Table of defect formation energy, maximum shift of a host atom and outward shift of the neighbours for carbon vacancies

For 12 carbon vacancies, the defect formation energy, maximum shift of a host atom and outward shift of the neighbours were calculated with PET-OMAD-S using UPET, and the results are given below.

```
crystal   crystal structure                                               defect  defect formation energy (eV)  max. shift of a host atom (Å)  mean outward shift of neighbours (Å)
InC               rock salt                          C vacancy, cell of 31 atoms                         −0.81                           0.08                                 0.082
Si4SnC5                 R3m            C vacancy (site 4 of 5), cell of 29 atoms                         −0.74                           0.15                                −0.061
Si2GeC                   Pm  C vacancy (next to 3 Ge and 1 Si), cell of 31 atoms                         −0.12                           1.54                                −0.220
Si5C3                    Pm            C vacancy (site 2 of 3), cell of 31 atoms                          0.07                           1.18                                −0.174
Ti2CN                  R-3m                          C vacancy, cell of 31 atoms                          1.20                           0.09                                 0.072
Si4GeC3                  Cm            C vacancy (site 3 of 3), cell of 31 atoms                          1.48                           0.41                                −0.027
TaSiC2               P6_3mc  C vacancy (next to 3 Si and 1 Ta), cell of 31 atoms                          1.65                           0.33                                −0.088
Hf3C2N               I4/mmm                          C vacancy, cell of 29 atoms                          1.87                           0.10                                 0.076
Nb2AlC             P6_3/mmc                          C vacancy, cell of 31 atoms                          2.50                           0.02                                 0.015
TiTaC                  Imma  C vacancy (next to 2 Ta and 4 Ti), cell of 23 atoms                          2.81                           0.05                                 0.025
Si8GeC7                  Pm            C vacancy (site 1 of 7), cell of 31 atoms                          2.92                           0.33                                 0.019
Hf5Al2C3               R-3m            C vacancy (site 2 of 2), cell of 29 atoms                          3.06                           0.07                                 0.065
```

For most crystals in the table, a larger maximum shift of a host atom is accompanied by a smaller outward shift of the neighbours. One deviation is found for the C vacancy in Hf3C2N and the C vacancy in Nb2AlC. The maximum shift of a host atom is 0.10 Å for the C vacancy in Hf3C2N and 0.02 Å for the C vacancy in Nb2AlC, while the outward shift of the neighbours is 0.076 Å and 0.015 Å, so the outward shift of the neighbours of the C vacancy in Hf3C2N is larger despite its larger maximum shift of a host atom. Among the listed crystals, the maximum shift of a host atom of the C vacancy in Si2GeC is largest and that of the C vacancy in Nb2AlC is smallest, with 1.54 Å and 0.02 Å respectively.

The defect energies are calculated for neutral defects, with atoms exchanged with the pure elements.